Elastic constant C12, c-axis phonon-limited resistivity at 300 K and electron mean free path at 300 K across crystals that contain hafnium

For 11 crystals that contain hafnium, the table gives the elastic constant C12, c-axis phonon-limited resistivity at 300 K and electron mean free path at 300 K as calculated with r2SCAN in the unnamed code.

| crystal | structure | C12 (GPa) | c-axis phonon-limited resistivity at 300 K (μΩ cm) | electron mean free path at 300 K (nm) |
|---|---|---|---|---|
| HfNbGe2 | P4/mmm | 146.0 | 46 | 2.76 |
| HfTiCO | P4/mmm | 220.3 | 30 | 3.83 |
| HfTiCN | P3m1 | 158.2 | 24 | 4.44 |
| Zr2HfN3 | P-3m1 | 150.0 | 18 | 4.52 |
| HfVB2 | P4/mmm | 165.4 | 10 | 9.84 |
| HfNbN | P3m1 | 143.0 | 25 | 10.03 |
| ZrHfSiGe | P4/mmm | 126.8 | 33 | 13.29 |
| HfNbCN | P3m1 | 172.8 | 18 | 15.06 |
| Hf2TiC3 | P-3m1 | 119.4 | 13 | 20.82 |
| HfTi2C3 | P-3m1 | 126.3 | 13 | 20.82 |
| HfB2 | P6/mmm | 66.0 | 6 | 45.89 |

In most cases, a crystal with a longer electron mean free path at 300 K has a lower elastic constant C12. HfNbCN goes against this: its electron mean free path at 300 K is longer than that of HfNbGe2 (15.06 nm against 2.76 nm), yet its elastic constant C12 is higher (172.8 GPa against 146.0 GPa). Of all entries, HfTiCO has the highest elastic constant C12 (220.3 GPa) and HfB2 the lowest elastic constant C12 (66.0 GPa). Whether every one of these crystals can actually be made is not settled by such calculations. Some exist only on paper.